Calculated minimum direct gap, ionisation energy, surface energy and mean nearest-neighbour distance, films with (001) faces

The table lists minimum direct gap, ionisation energy, surface energy and mean nearest-neighbour distance for 11 films with (001) faces. We compute all values with PBE in Quantum ESPRESSO.

| crystal | crystal structure | film | minimum direct gap (eV) | ionisation energy (eV) | surface energy (J/m²) | mean nearest-neighbour distance (Å) |
|---|---|---|---|---|---|---|
| SiGeO4(001) | P2_1/c | 7.1 Å | 3.042 | 7.18 | 1.360 | 1.706 |
| NaBr(001) | rock salt | 12.1 Å | 4.168 | 6.42 | 0.118 | 2.984 |
| TiO2(001) | I4_1/amd | 9.7 Å | 1.808 | 6.24 | 1.046 | 1.946 |
| ZrTiO4(001) | P2/c | 7.7 Å | 2.466 | 6.20 | 0.952 | 1.929 |
| HfTiO4(001) | P2/c | 7.7 Å | 2.353 | 6.07 | 1.045 | 1.949 |
| CaSnO3(001) | Pnma | 8.4 Å | 1.339 | 6.06 | 1.127 | 2.118 |
| SnS2(001) | Fd-3m | 10.6 Å | 0.859 | 6.01 | 0.289 | 2.550 |
| HfO2(001) | I4_1/amd | 10.6 Å | 3.783 | 5.91 | 1.220 | 2.068 |
| TlBr(001) | rock salt | 6.8 Å | 3.036 | 5.50 | 0.051 | 3.128 |
| Hg(001) | bcc | 5.7 Å | 2.056 | 5.48 | 0.075 | 3.508 |
| NaBiO2(001) | C2/c | 9.6 Å | 1.963 | 4.54 | 0.323 | 2.185 |

SiGeO4(001) has the highest surface energy in the table, at 1.360 J/m², and TlBr(001) the lowest, at 0.051 J/m². The mean nearest-neighbour distance and the surface energy tend to move in opposite directions: a larger mean nearest-neighbour distance usually comes with a lower surface energy. Not every pair follows the pattern. For CaSnO3(001) and ZrTiO4(001), the mean nearest-neighbour distances are 2.118 Å and 1.929 Å, so CaSnO3(001) has the larger mean nearest-neighbour distance, yet the surface energies are 1.127 J/m² and 0.952 J/m², and the surface energy of CaSnO3(001) is the higher one.